For 9 point defects in crystals that contain phosphorus, the maximum atomic spin moment and maximum gap near the Fermi level were computed at the PBE0 level with VASP 6.6.1. The results are collected in the table. Prior to these calculations, all structures were relaxed using PBE.

| crystal | crystal structure | defect | max. spin moment of an atom (μB) | max. gap near the Fermi level (eV) |
|---|---|---|---|---|
| In2SbP | P3m1 | P-on-In antisite (next to 1 P and 3 Sb), cell of 36 atoms | 0.102 | 0.42 |
| Ga3In2P5 | Cm | 11.1% Pb | 0.079 | 0.86 |
| BaCd2P2 | P-3m1 | P vacancy, cell of 29 atoms | 0.052 | 0.98 |
| Al4GaP5 | R3m | P vacancy (site 2 of 5), cell of 29 atoms | 0.151 | 1.05 |
| Al2SbP | P-4m2 | Al-on-Sb antisite, cell of 32 atoms | 0.154 | 1.22 |
| AlP | I-4m2 | Si-doped, −0.8% biaxial strain in the (001) plane, cell of 54 atoms | 0.158 | 1.29 |
| Al2AsP | P-4m2 | 12.5% Ge | 0.250 | 1.42 |
| Al5As3P2 | R3m | Al vacancy (site 3 of 5), cell of 69 atoms | 0.289 | 1.50 |
| Al4InAs2P3 | R3m | Ge-doped, cell of 30 atoms | 0.168 | 1.73 |

The maximum gap near the Fermi level is mostly larger where the maximum atomic spin moment is larger. This tendency is not followed by the P-on-In antisite in In2SbP and the P vacancy in BaCd2P2. Although the P-on-In antisite in In2SbP has the larger maximum atomic spin moment (0.102 μB against 0.052 μB), its maximum gap near the Fermi level is smaller (0.42 eV against 0.98 eV). The mean maximum gap near the Fermi level amounts to 1.37 eV among the 6 crystals that contain aluminium and to 0.75 eV among the rest.